Work function and density of states near the Fermi level computed for films with (110) faces

For 9 films with (110) faces, work function and density of states near the Fermi level were computed at the r2SCAN+rVV10 level with VASP, as listed below. The crystal structures had been relaxed with PBEsol before these calculations.

```
crystal          crystal structure                     film  work function (eV)  DOS within 0.2 eV of the Fermi level (states/eV per atom)
LiGa4AgIr2(110)                  –   8 Å, Ag at the surface               4.692                                                      0.422
NaBi(110)                   P4/mmm                    7.2 Å               3.878                                                      0.892
LiScAg2(110)                     –  10 Å, Li at the surface               3.386                                                      0.469
NiRuSi2(110)                     –   8 Å, Ru at the surface               4.807                                                      0.520
AlIr(110)                CsCl type                   19.0 Å               5.144                                                      0.210
LiGa2Ir(110)                     –   8 Å, Li at the surface               4.169                                                      0.380
TiAlRu2(110)                     –   9 Å, Al at the surface               4.707                                                      0.499
LiSc(110)                   P4/mmm                   12.5 Å               3.160                                                      1.216
GdC2(110)                   I4/mmm                   10.4 Å               2.576                                                      0.296
```

The work function is largest for AlIr(110) at 5.144 eV and smallest for GdC2(110) at 2.576 eV. In this set, work function shows no clear dependence on density of states near the Fermi level.